**Calculated formation energy, density and volume per atom in crystals that contain bismuth**

Calculations with MACE-MPA-0 in MACE gave formation energy, density and volume per atom for 8 crystals that contain bismuth. The table collects the results. The column of mean atomic mass needs no calculation. The formula fixes it.

| crystal | structure | formation energy (eV/atom) | mean atomic mass (u) | density (g/cm³) | volume per atom (Å³) |
|---|---|---|---|---|---|
| La3Al4BiO12 | Im-3m | −3.1291 | 46.3 | 6.92 | 11.11 |
| KTi2BiO6 | Pmm2 | −2.6110 | 44.0 | 5.18 | 14.11 |
| KZr2BiO6 | Fm-3m | −2.5342 | 52.7 | 6.00 | 14.56 |
| Bi2O3 | P4_2/mcm | −1.2561 | 93.2 | 8.73 | 17.73 |
| BiSbSeO2 | Cmmm | −1.0421 | 88.3 | 8.04 | 18.24 |
| Pt3Bi2Se2 | I2_13 | −0.3310 | 165.9 | 11.80 | 23.34 |
| Na4BiSb3Se8 | R-3m | −0.6666 | 81.1 | 5.04 | 26.71 |
| CaBi2 | Cmcm | −0.5567 | 152.7 | 7.93 | 31.95 |

Crystals with a higher formation energy mostly have a larger volume per atom as well. The rule has exceptions. One exception is Pt3Bi2Se2. Its formation energy of −0.3310 eV/atom exceeds the −0.6666 eV/atom of Na4BiSb3Se8. Its volume per atom, 23.34 Å³, is nevertheless smaller than the 26.71 Å³ of Na4BiSb3Se8. Calculations of this kind do not show whether all of these crystals can be made. Some of them exist only on paper.